# Bulk modulus, band gap, maximum zone-centre phonon frequency without LO shift and Poisson's ratio of crystals that contain zinc

The following 11 crystals that contain zinc are listed with their bulk modulus, band gap, maximum zone-centre phonon frequency without LO shift and Poisson's ratio, as calculated with r2SCAN in the unnamed program.

```
crystal,structure,bulk modulus (GPa),band gap (eV),"max. phonon at Γ, no LO shift (cm⁻¹)",Poisson's ratio
ZnCdSb4,F222,36.4,0.2,176.95,0.278
ZnSnPF,P4/mmm,53.3,0.0,372.81,0.318
ZnCu2GeTe4,I-42m,54.0,0.0,222.85,0.292
Zn2TeSe,R3m,56.0,1.0,209.23,0.292
Zn3TeSeS,P3m1,61.6,0.8,325.74,0.296
ZnNiSn2,P-3m1,85.0,0.0,227.31,0.298
ZnGaAu,half-Heusler,96.5,0.0,154.54,0.447
HfZn3,Fm-3m,111.2,0.0,188.43,0.365
Mg2ZnCdO4,Pm,123.5,1.7,595.89,0.361
Zn2CdO3,P6_3mc,128.8,0.5,581.73,0.396
ZnNi2Ge,Heusler,175.9,0.0,218.70,0.392
```

The highest Poisson's ratio in the table belongs to ZnGaAu (0.447), the lowest to ZnCdSb4 (0.278). On the whole, the bulk modulus and the Poisson's ratio rise together: where the bulk modulus is higher, the Poisson's ratio is mostly higher too. The trend does not hold everywhere. Compared with ZnSnPF, Zn2TeSe has a higher bulk modulus (56.0 GPa against 53.3 GPa), but its Poisson's ratio is lower (0.292 against 0.318). Taking the 3 crystals that contain tellurium as a group, their mean Poisson's ratio is 0.293. The remaining crystals average 0.357.